### Longitudinal speed of sound and elastic constant C13 across crystals of space group R3m

The rows hold 13 crystals of space group R3m. Their longitudinal speed of sound and elastic constant C13 are calculated values, obtained with MACE-MPA-0 in MACE. Mean atomic mass comes from the formula alone, not from the calculations.

```
crystal,mean atomic mass (u),longitudinal speed of sound (km/s),C13 (GPa)
CdSnN2,64.78,5.09,82.3
Si13Ge,31.27,7.70,41.1
Ti2Nb2VN5,40.25,8.08,218.6
In4SbP2N,82.12,4.06,48.0
B7Sb3P4,40.35,6.85,94.6
InAsO3,47.55,4.74,41.7
CdSnTeSe,109.42,3.01,27.9
AlGa4As5,68.05,4.87,36.8
GaInO3,46.51,6.20,103.7
CuTeCN,54.29,3.80,33.4
Y2ZnO4,43.88,6.07,90.4
GaBP2,35.62,6.48,64.0
Ga3In2N5,50.88,5.78,62.5
```

Where the mean atomic mass is higher, the longitudinal speed of sound is mostly lower. One exception is CdSnN2. Its mean atomic mass is higher than that of InAsO3, 64.78 u against 47.55 u. Yet its longitudinal speed of sound is higher, 5.09 km/s against 4.74 km/s. The highest longitudinal speed of sound belongs to Ti2Nb2VN5 (8.08 km/s), and the lowest longitudinal speed of sound to CdSnTeSe (3.01 km/s).